Films with (0001) faces compared by work function and surface energy

For 10 films with (0001) faces, the work function and surface energy were computed at the PBE level with VASP. The table gives the results.

<table>
<tr><th>crystal</th><th>crystal structure</th><th>film</th><th>work function (eV)</th><th>surface energy (J/m²)</th></tr>
<tr><td>W3Mo(0001)</td><td>R-3m</td><td>3.7 Å</td><td>4.035</td><td>3.4</td></tr>
<tr><td>Ti(0001)</td><td>hcp</td><td>20.9 Å</td><td>4.401</td><td>2.0</td></tr>
<tr><td>NbGe2(0001)</td><td>P6_222</td><td>11.4 Å</td><td>4.235</td><td>1.7</td></tr>
<tr><td>Sn3N4(0001)</td><td>P6_3/m</td><td>8.7 Å</td><td>5.715</td><td>1.5</td></tr>
<tr><td>TiGe(0001)</td><td>P6_3/mmc</td><td>12.7 Å</td><td>4.516</td><td>1.2</td></tr>
<tr><td>Lu(0001)</td><td>hcp</td><td>16.4 Å</td><td>3.355</td><td>1.2</td></tr>
<tr><td>GaCu3(0001)</td><td>P6_3/mmc</td><td>6.4 Å</td><td>4.711</td><td>1.1</td></tr>
<tr><td>WSn2(0001)</td><td>P6_222</td><td>12.5 Å</td><td>4.184</td><td>0.8</td></tr>
<tr><td>Li5Sn2(0001)</td><td>R-3m</td><td>19.8 Å</td><td>3.538</td><td>0.7</td></tr>
<tr><td>Nb3Te4(0001)</td><td>P6_3/m</td><td>3.6 Å</td><td>4.331</td><td>0.4</td></tr>
</table>

Across the table, the surface energy and the work function vary without a clear connection. At the top of the work function range stands Sn3N4(0001) with 5.715 eV. At the bottom stands Lu(0001) with 3.355 eV.